For 15 crystals that contain niobium, the density, volume per atom and formation energy were calculated with SevenNet-l3i5, using SevenNet. The results are given in the table below.

| crystal | density (g/cm³) | volume per atom (Å³) | formation energy (eV/atom) |
|---|---|---|---|
| Nb2O5 (Pmmn) | 4.29 | 14.7 | -2.5337 |
| Ti3NbAl2C2 (P3m1) | 4.60 | 14.2 | -0.7286 |
| Ba2LaNbSe6 (C2/m) | 5.24 | 31.1 | -1.5358 |
| Sr2NbBiO6 (Pmm2) | 5.40 | 17.6 | -2.3285 |
| Sr4NbBiO8 (C2/m) | 5.50 | 16.8 | -2.4356 |
| Ba3ZrNb2O9 (P4/mmm) | 6.27 | 14.7 | -2.9052 |
| HfNb3O8 (P-42m) | 7.28 | 11.1 | -2.5903 |
| TaNbAg2O6 (Fm-3m) | 7.54 | 12.9 | -1.8541 |
| NbGaPb2O6 (P4/mmm) | 8.48 | 13.2 | -1.7884 |
| TiNbW2Si4 (Pmm2) | 8.58 | 15.0 | -0.3154 |
| TaNbSiC (R3m) | 9.25 | 14.1 | -0.5746 |
| Nb2WCN2 (Imm2) | 10.21 | 11.1 | -0.5792 |
| Hf2NbMoN4 (I-4m2) | 11.02 | 11.3 | -1.2089 |
| Ta4Nb2C3N3 (P-62m) | 12.05 | 11.3 | -0.6350 |
| Ta5NbN6 (P-62m) | 12.91 | 11.6 | -1.1879 |

- Among these crystals, the density of Ta5NbN6 is the highest, at 12.91 g/cm³. That of Nb2O5 is the lowest, at 4.29 g/cm³.
- On the whole, a larger volume per atom goes together with a lower density in this table.
- An exception is found in TaNbSiC and HfNb3O8: although the volume per atom of TaNbSiC is larger (14.1 Å³ against 11.1 Å³), its density is higher than that of HfNb3O8 (9.25 g/cm³ against 7.28 g/cm³).
- TaNbSiC is denser than HfNb3O8 despite its larger volume per atom. Since density equals the mean atomic mass over the volume per atom, this follows from the heavier atoms of TaNbSiC, whose mean mass is 78.5 u against 48.8 u.
- The tendency is also not followed by Sr2NbBiO6 relative to Nb2O5. At 17.6 Å³, the volume per atom of Sr2NbBiO6 is larger than that of Nb2O5 (14.7 Å³), whereas the density of Sr2NbBiO6, at 5.40 g/cm³, is higher than that of Nb2O5, at 4.29 g/cm³.
- The larger volume per atom of Sr2NbBiO6 would by itself lower its density. Its mean atomic mass, however, is 57.3 u, against 38.0 u for Nb2O5, and this is what makes Sr2NbBiO6 the denser of the two.